Values of bulk moduli for crystals of space group R3m

Here 8 crystals of space group R3m are listed with bulk moduli. These values were calculated in SevenNet 0.13.0 with SevenNet-0. No calculation enters the mean atomic mass. It is fixed by the composition.

```
crystal      bulk modulus (GPa)  mean atomic mass (u)
ZnSiN2                      177                 30.37
MgCd3SiSnO8                 129                 45.45
Si3Ge2Sn2C3                  90                 50.30
Al2GaIn2P5                   71                 50.82
Co3NiCu                     218                 59.81
Si5Sn3                       59                 62.07
MgZn3Se4                     54                 67.04
In7Cu4Sb                     56                 98.31
```

The bulk modulus is highest for Co3NiCu (218 GPa). It is lowest for MgZn3Se4 (54 GPa). Crystals with a higher bulk modulus mostly have a lower mean atomic mass. The rule has exceptions. Compare Co3NiCu with MgCd3SiSnO8. The bulk modulus of Co3NiCu is higher: 218 GPa against 129 GPa. The mean atomic mass of Co3NiCu is higher: 59.81 u against 45.45 u.